Net spin moment per atom and volume per atom across a set of crystals of space group P4/mmm

For 16 crystals of space group P4/mmm, the table gives net spin moment per atom and volume per atom as calculated with PBEsol in VASP. Unlike the other columns, the mean atomic mass comes from the formula, not from the calculations.

```
crystal    net moment per atom (μB)  mean atomic mass (u)  volume per atom (Å³)
Mn2Zn3Ni                       0.93                    61                12.339
Fe2CoPd5                       1.22                    88                13.460
Mn6AlSnC2                      0.69                    50                10.990
MnHg3                          0.00                   164                19.614
MnCoPd6                        0.95                    94                14.023
Fe6SiGe                        1.54                    54                11.249
MnNi3N                         0.74                    49                10.178
Fe3Co4Ni5                      1.43                    58                10.566
NiAg                           0.14                    83                13.436
Al2CoPt                        0.18                    77                12.835
HfVO4                          0.17                    49                 9.646
Co5Pd                          1.42                    67                11.155
Mn2AuSi                        0.00                    84                12.878
Sr2HfMnO6                      0.30                    50                12.400
CsVO2                          0.65                    54                16.549
Ba2NbRuO6                      0.10                    56                13.062
```

In most cases, the volume per atom is larger where the mean atomic mass is higher. Al2CoPt runs against this: its mean atomic mass is higher than that of CsVO2 (77 u against 54 u), yet its volume per atom, 12.835 Å³, is smaller than the 16.549 Å³ of CsVO2.

In Fe3Co4Ni5 versus Sr2HfMnO6 the tendency breaks down too. Although Fe3Co4Ni5 has the higher mean atomic mass, at 58 u against 50 u, the volume per atom of Fe3Co4Ni5 (10.566 Å³) is smaller than that of Sr2HfMnO6 (12.400 Å³). Of the crystals in the table, MnHg3 has the largest volume per atom, 19.614 Å³, and HfVO4 the smallest volume per atom, 9.646 Å³.